### Results for films with (100) faces that contain silicon: calculated density of states near the Fermi level, mean nearest-neighbour distance and work function

Calculations with LDA in VASP 6.6.1 provided the density of states near the Fermi level, mean nearest-neighbour distance and work function of 9 films with (100) faces that contain silicon, which are presented in the following table.

```
crystal,crystal structure,film,DOS within 0.2 eV of the Fermi level (states/eV per atom),mean nearest-neighbour distance (Å),work function (eV)
Ni4Si3Ge(100),–,"10 Å, Ge at the surface",0.41,2.2692,4.921
PtIrSi2(100),–,"7 Å, Ir at the surface",0.47,2.3386,5.141
NiIr2Si6(100),Immm,7.8 Å,0.38,2.3407,5.129
PdPtSi2(100),Pmn2_1,7.1 Å,0.38,2.3653,5.034
TiSi2(100),–,"7 Å, Ti at the surface",0.65,2.4414,4.136
ZrVSi2(100),Pmn2_1,7.3 Å,0.87,2.4440,4.179
TiTaSi4(100),Pmma,5.3 Å,0.41,2.4639,4.787
WMoSi4(100),C2/m,7.8 Å,0.51,2.5176,4.612
TiSi(100),Cmmm,7.2 Å,0.68,2.5981,4.164
```

Among the crystals in the table, TiSi(100) has the largest mean nearest-neighbour distance, at 2.5981 Å, and Ni4Si3Ge(100) has the smallest mean nearest-neighbour distance, at 2.2692 Å. On the whole, a larger work function is accompanied by a smaller mean nearest-neighbour distance.

One departure from the trend concerns WMoSi4(100) and TiSi2(100). With 4.612 eV against 4.136 eV, WMoSi4(100) has the larger work function, but its mean nearest-neighbour distance (2.5176 Å) is larger than that of TiSi2(100) (2.4414 Å). NiIr2Si6(100) and Ni4Si3Ge(100) likewise do not follow the tendency. NiIr2Si6(100) shows the larger work function, 5.129 eV compared with 4.921 eV for Ni4Si3Ge(100), but its mean nearest-neighbour distance, 2.3407 Å, is larger than the 2.2692 Å of Ni4Si3Ge(100).